# Minimum direct gap and effective hole mass for a set of crystals that contain aluminium

Below are the minimum direct gap and effective hole mass of 9 crystals that contain aluminium. They come from LDA calculations in VASP. We used structures relaxed with PBE+D3(BJ). The column for mean atomic mass is derived from the formula rather than calculated.

```
crystal      structure  minimum direct gap (eV)  hole mass (mₑ)  mean atomic mass (u)
AlGaTe2           P3m1                     0.82            0.22                 87.98
ZnAl2P2I2         Fmm2                     1.25            0.62                 62.16
Al8Te3Se3S2       P3m1                     1.07            0.32                 56.23
Al4TeSeS2         P3m1                     0.93            0.30                 47.33
AlAgCl4           C2/m                     2.89            2.80                 46.11
Al2SeS           P-6m2                     2.22            0.47                 41.25
Al2SeS              Cm                     1.53            0.47                 41.25
AlS             P6_3mc                     2.32            0.58                 29.52
AlB5N6             R32                     3.67            0.97                 13.76
```

- The effective hole mass largely follows the minimum direct gap. Crystals with a larger minimum direct gap mostly show a larger effective hole mass.
- Compare Al2SeS (P-6m2) with ZnAl2P2I2. The minimum direct gap of Al2SeS (P-6m2) is larger, at 2.22 eV against 1.25 eV. But its effective hole mass is smaller, at 0.47 mₑ against 0.62 mₑ.
- The effective hole mass ranges from 0.22 mₑ for AlGaTe2 to 2.80 mₑ for AlAgCl4.